For 8 crystals of space group P-4m2, the cohesive energies were calculated with r2SCAN, using VASP 6.6.1, and are collected in the table that follows. It should be kept in mind that the mean atomic mass follows from the formula alone and is not a computed result.

```json
[
  {"crystal": "HgZnTe2", "cohesive energy (eV/atom)": 1.99, "mean atomic mass (u)": 130.3},
  {"crystal": "In2AsP", "cohesive energy (eV/atom)": 3.15, "mean atomic mass (u)": 83.9},
  {"crystal": "GaAgSe2", "cohesive energy (eV/atom)": 3.19, "mean atomic mass (u)": 83.9},
  {"crystal": "AlAgSe2", "cohesive energy (eV/atom)": 3.58, "mean atomic mass (u)": 73.2},
  {"crystal": "ZnCdO2", "cohesive energy (eV/atom)": 3.41, "mean atomic mass (u)": 52.4},
  {"crystal": "InAlN2", "cohesive energy (eV/atom)": 4.67, "mean atomic mass (u)": 42.5},
  {"crystal": "CaZnO2", "cohesive energy (eV/atom)": 4.57, "mean atomic mass (u)": 34.4},
  {"crystal": "MgZnO2", "cohesive energy (eV/atom)": 4.44, "mean atomic mass (u)": 30.4}
]
```

On the whole, crystals with a higher cohesive energy have a lower mean atomic mass. Consider, as a counterexample, InAlN2 and MgZnO2. The cohesive energy is 4.67 eV/atom for InAlN2 and 4.44 eV/atom for MgZnO2, whereas the mean atomic mass is 42.5 u and 30.4 u, so the mean atomic mass of InAlN2 is higher despite its higher cohesive energy. Averaged over the 3 crystals that contain oxygen, the cohesive energy is 4.14 eV/atom. For the remaining crystals the mean is 3.32 eV/atom.